The mean nearest-neighbour distance, density and formation energy of 9 crystals of space group Cmc2_1 were calculated with PBEsol in VASP and are gathered in the table that follows. Mean atomic masses are listed for reference. They follow from the formulas rather than from the calculations.

```
crystal	mean nearest-neighbour distance (Å)	density (g/cm³)	formation energy (eV/atom)	mean atomic mass (u)
MgCdHgO3	2.06	7.069	-1.3125	64
YTaO4	2.00	7.076	-3.2904	56
Ga2InAs3	2.48	5.441	-0.2608	80
Ga3AsP2	2.37	4.585	-0.3609	58
Ge2N2O	1.79	4.539	-0.6709	38
BaPb2Sb2	3.09	7.596	-0.3788	159
Zn3Te2S	2.43	5.409	-0.5112	81
ScTaO4	1.96	6.338	-3.1574	48
LaTaO4	2.02	7.865	-3.3302	64
```

On the whole, the mean atomic mass follows the mean nearest-neighbour distance. Where the mean nearest-neighbour distance is larger, the mean atomic mass is usually higher too. Compare Ga3AsP2 with LaTaO4. The former has the larger mean nearest-neighbour distance, 2.37 Å against 2.02 Å, but its mean atomic mass is lower, 58 u against 64 u. Going down the group, the mean nearest-neighbour distance rises without interruption, as the series ScTaO4 1.96 Å, YTaO4 2.00 Å, LaTaO4 2.02 Å shows.